# Point defects in crystals that contain tellurium: outward shift of the neighbours, defect formation energy and gap between filled and empty levels

I ran r2SCAN+D3(BJ) calculations in VASP on 11 point defects in crystals that contain tellurium to get their outward shift of the neighbours, defect formation energy and gap between filled and empty levels. The table gives the results.

| crystal | crystal structure | defect | mean outward shift of neighbours (Å) | defect formation energy (eV) | gap between filled and empty levels (eV) |
|---|---|---|---|---|---|
| Sb6Te8Se | Cm | Se-on-Sb antisite (site 2 of 4), cell of 30 atoms | 0.10 | 1.05 | 0.0 |
| W4TeS7 | P3m1 | W vacancy (site 3 of 4), cell of 35 atoms | 0.07 | 6.47 | 0.0 |
| BiSb5Te9 | Cm | Bi-on-Sb antisite (site 4 of 5), cell of 30 atoms | 0.05 | -0.33 | 0.4 |
| WMoTeSe3 | P3m1 | Se-on-Te antisite, cell of 24 atoms | -0.03 | -0.84 | 0.9 |
| Bi2Sb2Te5Se | R3m | Bi vacancy (site 2 of 2), cell of 29 atoms | -0.04 | 2.39 | 0.0 |
| Mo4Te2Se3S3 | Pm | Se vacancy (site 2 of 3), cell of 23 atoms | -0.06 | 3.21 | 0.1 |
| In2TeSe | Pmn2_1 | Se-on-Te antisite (site 1 of 2), cell of 32 atoms | -0.06 | -0.39 | 0.7 |
| BiSbTeSe2 | R3m | Te-on-Bi antisite, cell of 35 atoms | -0.07 | 1.76 | 0.0 |
| Bi3SbTe4Se2 | R3m | Se vacancy (site 2 of 2), cell of 29 atoms | -0.13 | 1.94 | 0.3 |
| Al2Te3 | R3 | Te vacancy (site 3 of 4), cell of 29 atoms | -0.32 | 2.82 | 0.2 |
| Ga4Te3Se | P3m1 | Ga vacancy (site 2 of 4), cell of 31 atoms | -0.52 | 2.20 | 0.0 |

The Se-on-Sb antisite in Sb6Te8Se has the largest outward shift of the neighbours in the table, 0.10 Å, and the Ga vacancy in Ga4Te3Se the smallest, -0.52 Å. Knowing the outward shift of the neighbours of a crystal in this table tells me little about its defect formation energy.